We calculated the elastic constant C44, shear modulus, elastic constant C12 and longitudinal speed of sound for 12 crystals that contain carbon with PET-OMAD-S in UPET 0.3.1. The results are given in the table.

```
crystal    structure  C44 (GPa)  shear modulus (GPa)  C12 (GPa)  longitudinal speed of sound (km/s)
Lu3TlC         Pm-3m         59                   65       35.8                                 3.9
Si2Ge2SnC      I-4m2         43                   31       77.3                                 5.2
HfMoAsC         P3m1        116                  102      108.3                                 5.5
HfTaC2         P-3m1        117                  149      104.6                                 5.9
NbSiGeC         P3m1         50                   50      137.5                                 6.0
Hf3Si5C8         P-4         87                   65      138.1                                 6.4
Nb2SiC         P-6m2        142                  100      163.4                                 6.9
TiNbAlC        P-6m2        114                  105       77.1                                 7.3
Nb5CN4          R-3m        186                  140      184.1                                 7.6
V2WC3          P-62c        187                  201      146.6                                 7.8
HfTi4CN4         R3m        194                  165      123.5                                 8.0
TiNbC2      I4_1/amd        124                  155      109.0                                 8.4
```

The table showed a tendency for the shear modulus to be higher in crystals whose elastic constant C44 was higher. One exception was Nb2SiC. Its elastic constant C44 of 142 GPa was higher than the 117 GPa of HfTaC2, but its shear modulus of 100 GPa was lower than the 149 GPa of HfTaC2.

Averaged over the 4 crystals that contain silicon, the elastic constant C44 was 80 GPa. The remaining crystals averaged 137 GPa. The highest elastic constant C44 in the table belonged to HfTi4CN4, at 194 GPa, while Si2Ge2SnC had the lowest elastic constant C44, at 43 GPa.